For 13 crystals of space group P4/nmm, the volume per atom and density were calculated at the LDA level in VASP. The results are tabulated below. No calculation was needed for the mean atomic mass, which followed from the formula.

| crystal | volume per atom (Å³) | mean atomic mass (u) | density (g/cm³) |
|---|---|---|---|
| NaAlSi | 19.87 | 26.02 | 2.17 |
| NaMgAs | 21.87 | 40.74 | 3.09 |
| LiFeP | 12.57 | 31.25 | 4.13 |
| LiZnN | 9.75 | 28.78 | 4.90 |
| ZnSe | 20.87 | 72.18 | 5.74 |
| PrClO | 17.09 | 64.12 | 6.23 |
| BaCdAsF | 21.70 | 85.92 | 6.58 |
| InSb | 26.97 | 118.29 | 7.28 |
| Cr2As | 12.29 | 59.64 | 8.06 |
| LaAgSb2 | 24.95 | 122.58 | 8.16 |
| CrCoAs | 12.02 | 61.95 | 8.56 |
| LaPd2Sb2 | 21.86 | 119.05 | 9.04 |
| TiTa2N | 13.55 | 105.94 | 12.98 |

As a rule, where the density was higher, the mean atomic mass was higher too. The trend did not hold for Cr2As compared with ZnSe. Although Cr2As had the higher density (8.06 g/cm³ versus 5.74 g/cm³), its mean atomic mass (59.64 u) was lower than that of ZnSe (72.18 u). ZnSe came out less dense than Cr2As despite heavier atoms. With density defined as mean atomic mass over volume per atom, this followed from its larger volume per atom, 20.87 Å³ compared with 12.29 Å³. Another departure from the tendency was recorded for CrCoAs against BaCdAsF. Although CrCoAs had the higher density of the two (8.56 g/cm³ versus 6.58 g/cm³), its mean atomic mass was lower than that of BaCdAsF (61.95 u versus 85.92 u). BaCdAsF was the less dense of the two even though its atoms were heavier. Each atom took up more room, 21.70 Å³ against 12.02 Å³ for CrCoAs, and since density is mean atomic mass over volume per atom, this accounted for the difference. A pair with almost equal density but distinct mean atomic mass was Cr2As and LaAgSb2: 8.06 g/cm³ and 8.16 g/cm³, against 59.64 u and 122.58 u. The highest density in the table belonged to TiTa2N, at 12.98 g/cm³, and the lowest to NaAlSi, at 2.17 g/cm³.